# Table: minimum direct gaps of crystals of space group P3m1 that contain phosphorus

Entries: 15 crystals of space group P3m1 that contain phosphorus. Columns: minimum direct gaps, as calculated with PBE0@PBE in GPAW 26.7.0. Before these runs, all structures were relaxed using PBEsol. The atomic mass column is taken from the formula and was not calculated.

| crystal | minimum direct gap (eV) | mean atomic mass (u) |
|---|---|---|
| B3AsP2 | 4.2 | 28 |
| Al4GaInP6 | 3.0 | 40 |
| AlGa2AsP2 | 2.9 | 51 |
| Al2GaAs2P | 2.9 | 51 |
| Ga3AsP2 | 2.8 | 58 |
| Al4Ga4AsP7 | 2.7 | 42 |
| AlInAsP | 2.6 | 62 |
| YGaP2 | 2.4 | 55 |
| Ga2AsP | 2.3 | 61 |
| AlGa2In3P6 | 2.2 | 58 |
| GaBSbP | 2.2 | 58 |
| GaIn2P3 | 2.0 | 65 |
| Mg3SbP | 2.0 | 45 |
| InBSbP | 1.8 | 70 |
| AlTlAsP | 1.3 | 84 |

Crystals with a larger minimum direct gap mostly have a lower mean atomic mass. The comparison between AlInAsP and Mg3SbP breaks the pattern. The minimum direct gap is 2.6 eV for AlInAsP and 2.0 eV for Mg3SbP, but the mean atomic mass of AlInAsP, 62 u, is higher than the 45 u found for Mg3SbP. The minimum direct gap is largest for B3AsP2 and smallest for AlTlAsP, at 4.2 eV and 1.3 eV.